Reading a table of carbon-doped crystals: distance to the site's neighbours and change in volume per atom

The table below lists the distance to the site's neighbours and change in volume per atom of 15 carbon-doped crystals, all calculated with PET-OMat-S in UPET.

| crystal | crystal structure | defect | mean distance to neighbours (Å) | change in volume (%) |
|---|---|---|---|---|
| Co | fcc | C-doped, cell of 27 atoms | 2.56 | 0.31 |
| MnNiP | P-62m | C-doped, cell of 27 atoms | 2.36 | −1.74 |
| TaNb2N3 | R32 | C-doped, −1% biaxial strain in the (0001) plane, cell of 24 atoms | 2.22 | 0.07 |
| TiN | rock salt | C-doped, cell of 32 atoms | 2.11 | 0.39 |
| GaIn3N4 | P3m1 | C-doped, cell of 32 atoms | 2.10 | 0.65 |
| Ga2AsP | R3m | C-doped, cell of 28 atoms | 2.04 | −4.63 |
| SiGe | Cm | C-doped, cell of 32 atoms | 2.03 | −4.38 |
| CrN | I4/mmm | C-doped, cell of 32 atoms | 2.03 | 0.13 |
| GaAlAs2 | P3m1 | C-doped, cell of 36 atoms | 2.02 | −3.70 |
| AlN | rock salt | C-doped, cell of 54 atoms | 2.02 | 1.44 |
| Si | diamond | C-doped, cell of 32 atoms | 2.00 | −3.91 |
| InAlN2 | Cm | C-doped, cell of 36 atoms | 1.99 | 1.04 |
| GaN | zinc blende | C-doped, cell of 32 atoms | 1.96 | 0.86 |
| ZnSiN2 | R3m | C-doped, cell of 28 atoms | 1.92 | 0.00 |
| NbW3B4 | Amm2 | C-doped, cell of 24 atoms | 1.80 | −0.37 |

The largest distance to the site's neighbours in the table belongs to C-doped Co, at 2.56 Å, and the smallest to C-doped NbW3B4, at 1.80 Å. Knowing the change in volume per atom of a crystal in this table tells us little about its distance to the site's neighbours.